For 15 crystals of space group R3m that contain phosphorus, we calculated the band gap, mean nearest-neighbour distance and density with PBEsol, using Quantum ESPRESSO 7.5, and gathered the results in the table.

```
crystal,band gap (eV),mean nearest-neighbour distance (Å),density (g/cm³)
GaIn4As3P2,0.000,2.5423,5.2
SrAg4SbP,0.000,2.7371,7.7
NiAgPBr,0.000,2.3595,6.5
BaAg4SbP,0.000,2.7562,7.8
GaIn3As3P,0.000,2.5446,5.3
Al2BiP,0.000,2.4685,4.8
In5SbP4,0.000,2.5655,5.0
Li2Mg2PN,0.630,2.2569,2.1
AlGa4As3P2,0.870,2.3942,4.5
K4ZnAsP,0.891,2.8343,2.3
Li2ZnCdP2,0.965,2.4841,4.2
Al4InP5,1.005,2.3773,2.9
Al7AsP6,1.136,2.3720,2.6
SrSnPCl,1.229,2.7900,3.9
ZnAlPS,1.974,2.3138,3.3
```

A larger band gap mostly comes with a lower density. SrSnPCl and Li2Mg2PN go against this trend. SrSnPCl has the larger band gap (1.229 eV against 0.630 eV), yet its density is higher, at 3.9 g/cm³ against 2.1 g/cm³.

The same thing happens with ZnAlPS and K4ZnAsP. With 1.974 eV, ZnAlPS has the larger band gap of the two (K4ZnAsP has 0.891 eV), and still its density is higher, at 3.3 g/cm³ against 2.3 g/cm³ for K4ZnAsP. Split the table in two. The 3 crystals that contain zinc average 1.277 eV in band gap, the others 0.406 eV.